Density, mean nearest-neighbour distance and density of states near the Fermi level in crystals of three elements

Calculations with PBE in VASP 6.6.1 give the density, mean nearest-neighbour distance and density of states near the Fermi level shown here. The set holds 8 crystals of three elements. One column is different. The mean atomic mass comes from the formula, not from the calculations.

| crystal | mean atomic mass (u) | density (g/cm³) | mean nearest-neighbour distance (Å) | DOS within 0.2 eV of the Fermi level (states/eV per atom) |
|---|---|---|---|---|
| ScCuP2 (P4/nmm) | 42.61 | 4.678 | 2.5153 | 0.21 |
| ZrHfH4 (C2/m) | 45.62 | 8.469 | 2.0482 | 0.20 |
| VCdN2 (R-3m) | 47.84 | 7.102 | 2.1587 | 0.44 |
| AuB3As3 (Pm) | 64.88 | 5.774 | 1.9054 | 0.23 |
| ZrHf4C5 (R-3m) | 86.52 | 11.360 | 2.3270 | 0.14 |
| ZnAuGe2 (Pmn2_1) | 101.90 | 8.914 | 2.6688 | 0.40 |
| TaInSe2 (P-6m2) | 113.43 | 7.675 | 2.7209 | 0.43 |
| InPbTe2 (R-3m) | 144.31 | 7.221 | 3.1902 | 0.52 |

As a rule, a larger mean nearest-neighbour distance goes with a higher mean atomic mass. Some crystals may not follow it. ScCuP2 goes against this. Its mean nearest-neighbour distance is larger than that of AuB3As3, 2.5153 Å against 1.9054 Å. Yet its mean atomic mass is lower: 42.61 u against 64.88 u. Of all the crystals here, InPbTe2 has the largest mean nearest-neighbour distance. Its value is 3.1902 Å. The smallest mean nearest-neighbour distance is that of AuB3As3, 1.9054 Å.

Volumes from PBE are usually slightly larger than measured ones. So the densities come out slightly too low.